The following table summarises gap between filled and empty levels and maximum atomic spin moment for 8 point defects in crystals that contain oxygen. The values were computed in SIESTA at the vdW-DF2 level. The geometries were taken from an earlier relaxation with PBEsol.

```json
[
  {"crystal": "Si2GeO6", "crystal structure": "C2", "defect": "Ga-doped, cell of 36 atoms", "gap between filled and empty levels (eV)": 0.034, "max. spin moment of an atom (μB)": 0.19},
  {"crystal": "ZrO2", "crystal structure": "P4_2/nmc", "defect": "25% Ta", "gap between filled and empty levels (eV)": 0.000, "max. spin moment of an atom (μB)": 0.60},
  {"crystal": "Ba3SrNb2O9", "crystal structure": "P-3m1", "defect": "N-doped, cell of 30 atoms", "gap between filled and empty levels (eV)": 0.140, "max. spin moment of an atom (μB)": 0.67},
  {"crystal": "GaAgO2", "crystal structure": "R-3m", "defect": "O interstitial, cell of 29 atoms", "gap between filled and empty levels (eV)": 0.246, "max. spin moment of an atom (μB)": 0.67},
  {"crystal": "BaZrO3", "crystal structure": "cubic perovskite", "defect": "4.17% N", "gap between filled and empty levels (eV)": 0.000, "max. spin moment of an atom (μB)": 0.71},
  {"crystal": "Ta2O5", "crystal structure": "Cmmm", "defect": "Mo-doped, cell of 28 atoms", "gap between filled and empty levels (eV)": 0.450, "max. spin moment of an atom (μB)": 0.72},
  {"crystal": "NiO", "crystal structure": "R-3m", "defect": "O vacancy, cell of 27 atoms", "gap between filled and empty levels (eV)": 0.592, "max. spin moment of an atom (μB)": 1.34},
  {"crystal": "Cr2O3", "crystal structure": "R-3c", "defect": "F interstitial, cell of 41 atoms", "gap between filled and empty levels (eV)": 0.993, "max. spin moment of an atom (μB)": 2.51}
]
```

On the whole, the maximum atomic spin moment is larger where the gap between filled and empty levels is larger, although the tendency is not strict. An exception is seen for Ga-doped Si2GeO6 and BaZrO3 with 4.17% N: Ga-doped Si2GeO6 has the larger gap between filled and empty levels of the two (0.034 eV against 0.000 eV), yet its maximum atomic spin moment is smaller (0.19 μB against 0.71 μB).